# Calculated values: lattice parameter c and density of crystals of the NiAs type

The table lists the calculated lattice parameter c and density of 12 crystals of the NiAs type, obtained with PBEsol in Quantum ESPRESSO.

| crystal | c (Å) | density (g/cm³) |
|---|---|---|
| ZrS | 7.007 | 6.0 |
| MgTe | 6.806 | 4.9 |
| ZrGe | 6.787 | 6.5 |
| MgSe | 6.393 | 4.2 |
| MgS | 6.128 | 2.7 |
| VS | 6.054 | 5.4 |
| RuGe | 6.007 | 9.5 |
| CrP | 5.948 | 5.8 |
| NaSb | 5.485 | 4.3 |
| BaPt | 5.378 | 9.4 |
| MgO | 5.109 | 3.5 |
| LiAs | 4.768 | 4.2 |

The lattice parameter c and the density show no clear relation in this table. The mean density is 3.8 g/cm³ for the 4 crystals that contain magnesium and 6.4 g/cm³ for the others.